For 8 crystals that contain hafnium, we calculated the formation energy and volume per atom. The calculations used SevenNet-0+D3(BJ) and were carried out in SevenNet.

| crystal | structure | formation energy (eV/atom) | volume per atom (Å³) |
|---|---|---|---|
| HfO2 | P4_2/mnm | -3.62 | 12.5 |
| HfO2 | P4_2/nmc | -3.61 | 11.0 |
| HfTiO4 | Pmmm | -3.32 | 11.6 |
| HfTi3O8 | P2/c | -3.21 | 12.2 |
| SrMgHfTiO6 | Pmm2 | -3.12 | 13.2 |
| HfSiO4 | P-6m2 | -3.07 | 23.2 |
| HfS2 | CdI2 type | -1.69 | 21.4 |
| ZrHfSe4 | Pmmn | -1.20 | 23.0 |

Look down the table, and a pattern appears. A larger volume per atom generally goes with a higher formation energy. HfO2 (P4_2/mnm) and HfTiO4 go against this tendency. HfO2 (P4_2/mnm) has the larger volume per atom, 12.5 Å³ against 11.6 Å³. Yet its formation energy is lower, -3.62 eV/atom against -3.32 eV/atom.